### Maximum shift of a host atom and outward shift of the neighbours of mercury vacancies in crystals that contain mercury

Each row gives maximum shift of a host atom and outward shift of the neighbours for one of 10 mercury vacancies in crystals that contain mercury. The numbers were calculated with PET-OMat-S, using UPET.

| crystal | crystal structure | defect | max. shift of a host atom (Å) | mean outward shift of neighbours (Å) |
|---|---|---|---|---|
| Hg2SeS | P3m1 | Hg vacancy (next to 1 S and 3 Se), cell of 35 atoms | 0.281 | -0.242 |
| Hg4GeSnSe8 | C2 | Hg vacancy (site 3 of 3), cell of 27 atoms | 1.220 | -0.325 |
| NaLiHg | P-6m2 | Hg vacancy, cell of 35 atoms | 0.126 | 0.116 |
| CdHgTeSe | R3m | Hg vacancy, cell of 27 atoms | 0.278 | -0.130 |
| AlInHgSe2S2 | C2 | Hg vacancy, cell of 34 atoms | 0.408 | -0.256 |
| Hg4Pt | Im-3m | Hg vacancy, cell of 24 atoms | 0.283 | 0.054 |
| Cd3HgSe4 | R3m | Hg vacancy, cell of 31 atoms | 0.251 | -0.157 |
| HgTe | wurtzite | Hg vacancy, cell of 35 atoms | 0.267 | -0.248 |
| Mg3HgSeS3 | Pm | Hg vacancy, cell of 31 atoms | 0.858 | -0.366 |
| HgS | P6_3mc | Hg vacancy (site 3 of 3), cell of 35 atoms | 0.164 | -0.088 |

Where the outward shift of the neighbours is larger, the maximum shift of a host atom is usually smaller. Compare the Hg vacancy in Hg4Pt (outward shift of the neighbours 0.054 Å, maximum shift of a host atom 0.283 Å) with the Hg vacancy in Cd3HgSe4 (outward shift of the neighbours -0.157 Å, maximum shift of a host atom 0.251 Å). Here the crystal with the larger outward shift of the neighbours has the larger maximum shift of a host atom.